For 17 crystals that contain cobalt, the table gives Fermi velocity and degree of spin polarisation near the Fermi level. The values come from rSCAN calculations that I run in GPAW. The structures come from an earlier relaxation with PBEsol, not with the method used here. The mean atomic mass is taken from the formula, not from the calculations.

```
crystal    structure  mean Fermi velocity (×10⁵ m/s)  degree of spin polarisation (%)  mean atomic mass (u)
FeCoPt          P3m1                             3.3                            65.15                103.29
Fe2CoPt         Pmmm                             3.4                            68.16                 91.43
Co3W      Cu3Au type                             3.4                            38.16                 90.16
CoCuAgSn       F-43m                             7.6                            17.16                 87.26
CoAg         WC type                             5.7                            47.44                 83.40
CoPd         WC type                             3.8                            71.98                 82.68
CoPd            R-3m                             3.9                            74.11                 82.68
CoPd       CsCl type                             4.3                            79.34                 82.68
Co3Mo     Cu3Au type                             3.0                             0.80                 68.19
CoGe            R-3m                             3.8                            23.13                 65.78
CoCu2       fluorite                             6.6                            29.04                 62.01
MnGaCo2      Heusler                             2.3                            21.96                 60.63
FeCoCu          P3m1                             2.7                            72.93                 59.44
MnFe2Co       P4/mmm                             2.7                            63.24                 56.39
AlCo            R-3m                             3.3                            63.77                 42.96
Co2NCl          P3m1                             2.5                             1.47                 41.83
BeCo       CsCl type                             3.8                            63.80                 33.97
```

The Fermi velocity tells you little about the degree of spin polarisation near the Fermi level here. The two show no clear link in this table. The degree of spin polarisation near the Fermi level ranges from 0.80 % for Co3Mo up to 79.34 % for CoPd (CsCl type). Of the crystals in the table, 3 contain palladium. Their mean degree of spin polarisation near the Fermi level is 75.14 %, against 41.16 % for the others.